**Density and volume per atom for a set of crystals that contain zinc**

I ran PBE calculations in the unnamed code for 7 crystals that contain zinc, and the table below gives the density and volume per atom that came out of them. The mean atomic mass is listed only for reference, since it follows from the formula rather than from the calculations.

```json
[
  {"crystal": "LaZn2Re2 (I4/mmm)", "mean atomic mass (u)": 128.42, "density (g/cm³)": 11.5, "volume per atom (Å³)": 18.54},
  {"crystal": "Zn2GeN3 (P-3m1)", "mean atomic mass (u)": 40.90, "density (g/cm³)": 6.8, "volume per atom (Å³)": 9.97},
  {"crystal": "ZnSe (CsCl type)", "mean atomic mass (u)": 72.18, "density (g/cm³)": 6.5, "volume per atom (Å³)": 18.56},
  {"crystal": "Zn2C3 (P-3m1)", "mean atomic mass (u)": 33.36, "density (g/cm³)": 5.9, "volume per atom (Å³)": 9.44},
  {"crystal": "ZnO (Pm-3m)", "mean atomic mass (u)": 40.69, "density (g/cm³)": 5.9, "volume per atom (Å³)": 11.54},
  {"crystal": "Ti3ZnH (Pm-3m)", "mean atomic mass (u)": 42.00, "density (g/cm³)": 5.3, "volume per atom (Å³)": 13.26},
  {"crystal": "ZnBe2O3 (P-6m2)", "mean atomic mass (u)": 21.90, "density (g/cm³)": 3.1, "volume per atom (Å³)": 11.58}
]
```

ZnSe comes out with the largest volume per atom in the table (18.56 Å³), and Zn2C3 with the smallest volume per atom (9.44 Å³). The mean atomic mass follows the volume per atom fairly well, in the sense that crystals whose volume per atom is larger mostly have a higher mean atomic mass too. Not every pair fits, though. ZnBe2O3 has a volume per atom of 11.58 Å³ and Zn2GeN3 one of 9.97 Å³, so ZnBe2O3 is the one with the larger volume per atom, and still its mean atomic mass of 21.90 u is lower than the 40.90 u of Zn2GeN3. LaZn2Re2 and ZnSe have nearly the same volume per atom, 18.54 Å³ and 18.56 Å³, yet their mean atomic masses differ clearly, at 128.42 u and 72.18 u.

Keep in mind that PBE tends to give slightly larger volumes than measured, so the densities are slightly too low.